## Minimum direct gap, effective electron mass and density for crystals of space group R-3m

Listed below are 9 crystals of space group R-3m with their minimum direct gap, effective electron mass and density. All values were calculated with WC, using SIESTA.

\begin{tabular}{lrrr}
\hline
crystal & minimum direct gap (eV) & electron mass (mₑ) & density (g/cm³) \\
\hline
NaCoO2 & 0.839 & 1.1 & 5.04 \\
GaInN2 & 0.466 & 0.3 & 7.84 \\
MgHgO2 & 2.236 & 0.4 & 7.95 \\
Sr3P2O8 & 5.791 & 0.4 & 4.63 \\
MgGeN2 & 2.503 & 0.4 & 5.32 \\
Sr3Bi2O8 & 0.811 & 0.2 & 6.12 \\
Na4HgAs2 & 0.714 & 0.2 & 3.77 \\
GaCuO2 & 1.610 & 0.4 & 6.24 \\
GaAgO2 & 1.708 & 0.3 & 7.17 \\
\hline
\end{tabular}

At the top of the range in density stands MgHgO2, with 7.95 g/cm³. At the bottom stands Na4HgAs2, with 3.77 g/cm³. There is no clear relation between the minimum direct gap and the density in this table. The 3 crystals that contain gallium have a mean density of 7.08 g/cm³. The others average 5.47 g/cm³.